Calculations with r2SCAN+D3(BJ)-ATM in the unnamed code supply the minimum optical phonon frequency, density and lattice parameter c of 8 crystals of space group P4/mmm, and the table collects the results. Mean atomic mass is included for comparison, but it comes from the formula and not from the calculations.

| crystal | min. optical phonon at Γ (cm⁻¹) | mean atomic mass (u) | density (g/cm³) | c (Å) |
|---|---|---|---|---|
| LaAl2BiO6 | −128 | 49.78 | 7.8 | 7.52 |
| Ba2NbAlO6 | 41 | 49.05 | 6.4 | 7.98 |
| LaYAl2O6 | −62 | 37.78 | 6.1 | 7.45 |
| Ba2AlSbO6 | 116 | 51.94 | 6.8 | 8.05 |
| LaLuAl2O6 | −96 | 46.38 | 7.5 | 7.43 |
| KLaHf2O6 | −49 | 63.10 | 7.6 | 8.26 |
| TiAl2Ag | 101 | 52.43 | 5.5 | 7.72 |
| LaScAl2O6 | −247 | 33.38 | 5.5 | 7.38 |

Crystals with a higher minimum optical phonon frequency tend to have a larger lattice parameter c as well, although this is a tendency rather than a strict rule. A counterexample is provided by TiAl2Ag, whose minimum optical phonon frequency of 101 cm⁻¹ is higher than the −49 cm⁻¹ of KLaHf2O6, while its lattice parameter c (7.72 Å) is nevertheless smaller than the 8.26 Å of KLaHf2O6. Among the crystals in the table, 5 contain lanthanum. Their mean minimum optical phonon frequency is −116 cm⁻¹, whereas the mean for the others is 86 cm⁻¹. Ba2AlSbO6 stands out with a minimum optical phonon frequency of 116 cm⁻¹, the highest in the table, while the minimum optical phonon frequency of LaScAl2O6, at −247 cm⁻¹, is the lowest. The table lists phonon frequencies, and any negative value among them denotes an imaginary frequency. When such a value appears, the structure is not stable in the form considered. Calculations like these leave open whether every crystal listed here can be made. Some of them exist only on paper.